# Calculated density and volume per atom for crystals of space group Amm2

Calculated density and volume per atom are given for 11 crystals of space group Amm2. The calculations were done with SevenNet-l3i5 in SevenNet 0.13.0.

| crystal | density (g/cm³) | volume per atom (Å³) |
|---|---|---|
| K4Ag2SbAs | 3.558 | 33.2 |
| Al2In2As3P | 4.362 | 25.7 |
| Ge7Sn | 5.192 | 25.1 |
| Rb3KNi2O4 | 3.464 | 22.9 |
| TiNbAl4 | 4.269 | 16.1 |
| Zn4SeO3 | 5.251 | 15.4 |
| Ti2TaNi2PdGe3 | 9.042 | 14.7 |
| NaLaSn2O6 | 6.043 | 13.6 |
| TiGe2SnO6 | 5.012 | 13.5 |
| Ni2Pd3PtSi3 | 9.847 | 13.4 |
| LiAg3Pd2H4 | 8.042 | 11.3 |

A tendency is seen between density and volume per atom. Where the density is higher, the volume per atom is mostly smaller. One exception is Al2In2As3P compared with Rb3KNi2O4: Al2In2As3P has the higher density of the two (4.362 g/cm³ against 3.464 g/cm³), yet its volume per atom is larger (25.7 Å³ against 22.9 Å³). For Al2In2As3P, more volume is taken up per atom than for Rb3KNi2O4. Its atoms are heavier on average, with 67 u against 48 u. Because density is mean atomic mass divided by volume per atom, this higher mass makes Al2In2As3P the denser of the two. A further exception is given by Ge7Sn and TiNbAl4. The density of Ge7Sn is higher, 5.192 g/cm³ compared with 4.269 g/cm³. Its volume per atom, however, is larger: 25.1 Å³ for Ge7Sn, 16.1 Å³ for TiNbAl4. Ge7Sn is denser than TiNbAl4, although its volume per atom is larger. This is explained by the mass of its atoms. Their mean mass is 78 u, against 41 u for TiNbAl4. Since density is mean atomic mass divided by volume per atom, the heavier atoms account for the difference. Of these crystals, 3 contain palladium. Their mean volume per atom is 13.1 Å³. For the others, it is 20.7 Å³. The volume per atom ranges from 11.3 Å³ for LiAg3Pd2H4 to 33.2 Å³ for K4Ag2SbAs.